We ran PET-OMat-S calculations in UPET 0.3.1 for 17 crystals of space group P4/mmm, and the table shows the resulting bulk modulus, Poisson's ratio and longitudinal speed of sound. Keep in mind that the mean atomic mass comes from the chemical formula, not from the calculations. Whether every crystal here can be made is beyond what these calculations show. Some exist only as computed structures.

```
crystal     bulk modulus (GPa)  mean atomic mass (u)  Poisson's ratio  longitudinal speed of sound (km/s)
Sr3HfMn2O9              134.76                  46.3             0.22                                 6.5
Ta4Co4NiRu              208.02                 111.9             0.37                                 4.6
Ti3Rh2Mo                177.88                  74.2             0.37                                 5.5
Ni2CN                   242.81                  35.9             0.38                                 6.8
Mn5Co4Pd                188.63                  61.7             0.32                                 5.9
BaPd2Bi2                 48.10                 153.6             0.35                                 2.8
Mg3SnTe2S2               47.39                  63.9             0.26                                 4.4
NaSmS2                   60.35                  59.4             0.27                                 5.0
HfTiN2                  261.16                  63.6             0.27                                 6.8
Mn6GePb                  97.83                  76.2             0.24                                 4.3
TaCo6Mo                 221.56                  78.8             0.27                                 5.9
NiAg3                   105.16                  95.6             0.38                                 3.8
ReMoO6                  212.71                  47.3             0.23                                 8.3
Ba2TaMnO6               123.74                  60.7             0.23                                 5.7
TiAl5Cu                  94.30                  35.2             0.30                                 6.4
HfVCN                   253.39                  63.9             0.22                                 7.0
K3TaBi2O9               101.36                  57.3             0.19                                 5.7
```

If you sort by longitudinal speed of sound, ReMoO6 comes out on top with 8.3 km/s, while BaPd2Bi2 sits at the bottom with 2.8 km/s. On the whole, longitudinal speed of sound and bulk modulus rise together here: a higher longitudinal speed of sound usually comes with a higher bulk modulus. An example that goes the other way: the longitudinal speed of sound of TiAl5Cu (6.4 km/s) is higher than that of Ta4Co4NiRu (4.6 km/s), and still TiAl5Cu has a lower bulk modulus, 94.30 GPa compared with 208.02 GPa. Grouping the rows helps here: the crystals that contain nitrogen, 3 in all, have a mean longitudinal speed of sound of 6.9 km/s, and the others have a mean of 5.3 km/s.